## Results for films with (100) faces: ionisation energy, band gap and electron affinity

The table lists the ionisation energy, band gap and electron affinity of 9 films with (100) faces. I calculated all values with PBE+D3(BJ) in SIESTA. Before these calculations, I relaxed the crystal structures with PBEsol.

| crystal | crystal structure | film | ionisation energy (eV) | band gap (eV) | electron affinity (eV) |
|---|---|---|---|---|---|
| GeO2(100) | rutile | 13.3 Å | 8.130 | 1.8 | 6.3 |
| AlGa2As3(100) | Imm2 | 8.1 Å | 5.033 | 1.1 | 3.9 |
| AlIn2P3(100) | Imm2 | 8.1 Å | 5.259 | 1.4 | 3.8 |
| AlIn2Sb3(100) | I-4m2 | 9.1 Å | 4.498 | 0.8 | 3.7 |
| BaLa2Cl8(100) | C2/m | 4.2 Å | 7.047 | 3.8 | 3.3 |
| Mg3TeSeS(100) | Imm2 | 10.7 Å | 5.442 | 2.3 | 3.2 |
| MgZn3S4(100) | Pmn2_1 | 5.7 Å | 6.020 | 3.3 | 2.7 |
| RbGeCl3(100) | P2_1/m | 10.9 Å | 5.742 | 3.8 | 1.9 |
| Cs3I2Br(100) | Cmmm | 15.7 Å | 4.546 | 3.7 | 0.9 |

Averaged over the 3 crystals that contain aluminium, the band gap is 1.1 eV. For the rest it is 3.1 eV. The band gap and the electron affinity tend to move in opposite directions in this set. GeO2(100) does not follow this: its band gap is larger than that of AlIn2Sb3(100) (1.8 eV against 0.8 eV), yet its electron affinity is larger (6.3 eV against 3.7 eV).